## Computed band gaps of crystals of space group R3m that contain arsenic

The table lists band gaps for 15 crystals of space group R3m that contain arsenic, calculated at the r2SCAN level with the unnamed code. All crystal structures are those relaxed with PBE before the present runs. Mean atomic masses are taken from the formulas, not from the calculations.

```json
[
  {"crystal": "AlGa2In2As5", "mean atomic mass (u)": 77.1, "band gap (eV)": 0.253},
  {"crystal": "Ga2SbAs", "mean atomic mass (u)": 84.0, "band gap (eV)": 0.000},
  {"crystal": "AlBAs2", "mean atomic mass (u)": 46.9, "band gap (eV)": 0.737},
  {"crystal": "Al2SbAs", "mean atomic mass (u)": 62.7, "band gap (eV)": 0.816},
  {"crystal": "Al2AsP", "mean atomic mass (u)": 40.0, "band gap (eV)": 1.694},
  {"crystal": "Al3GaInAs5", "mean atomic mass (u)": 64.0, "band gap (eV)": 0.766},
  {"crystal": "In7As6P", "mean atomic mass (u)": 91.7, "band gap (eV)": 0.000},
  {"crystal": "In4CdAs4Se", "mean atomic mass (u)": 95.0, "band gap (eV)": 0.000},
  {"crystal": "In5As4N", "mean atomic mass (u)": 88.8, "band gap (eV)": 0.000},
  {"crystal": "Al2Ga2SbAs3", "mean atomic mass (u)": 67.5, "band gap (eV)": 0.152},
  {"crystal": "LaErAsP", "mean atomic mass (u)": 103.0, "band gap (eV)": 0.000},
  {"crystal": "GaInAs2", "mean atomic mass (u)": 83.6, "band gap (eV)": 0.000},
  {"crystal": "Li4CuAgAs2", "mean atomic mass (u)": 43.6, "band gap (eV)": 0.312},
  {"crystal": "Al5As2P3", "mean atomic mass (u)": 37.8, "band gap (eV)": 1.640},
  {"crystal": "GaInAsN", "mean atomic mass (u)": 68.4, "band gap (eV)": 0.000}
]
```

As a rule, though not strictly, the mean atomic mass falls as the band gap rises in this table. The tendency does not hold for Al2SbAs and Li4CuAgAs2. With a larger band gap (0.816 eV against 0.312 eV), Al2SbAs still has a higher mean atomic mass (62.7 u against 43.6 u). The mean band gap is 0.865 eV for the 7 crystals that contain aluminium and 0.039 eV for all others.